## Elastic constant C33, Poisson's ratio and elastic constant C44 in a set of crystals of space group P-4m2 that contain nitrogen

We calculated the elastic constant C33, Poisson's ratio and elastic constant C44 of 6 crystals of space group P-4m2 that contain nitrogen with PET-OMat-S+D3(BJ) in UPET, and the table collects the results.

| crystal | C33 (GPa) | Poisson's ratio | C44 (GPa) |
|---|---|---|---|
| ScInN2 | 167.3 | 0.3487 | 56.22 |
| Ga3InN4 | 235.5 | 0.2644 | 120.79 |
| YGaN2 | 171.1 | 0.3824 | 20.87 |
| YScN2 | 140.7 | 0.3696 | 56.55 |
| YInN2 | 128.8 | 0.3758 | 39.19 |
| InBN2 | 403.5 | 0.2764 | 116.31 |

The highest Poisson's ratio belongs to YGaN2, at 0.3824. The lowest belongs to Ga3InN4, at 0.2644. Comparing any two crystals, the one with the higher elastic constant C44 usually has the lower Poisson's ratio. For YScN2 and ScInN2, the elastic constant C44 is 56.55 GPa and 56.22 GPa, and the Poisson's ratio is 0.3696 and 0.3487. Here the crystal with the higher elastic constant C44 has the higher Poisson's ratio, against the tendency. The 3 crystals that contain yttrium have a mean Poisson's ratio of 0.3759, the others one of 0.2965.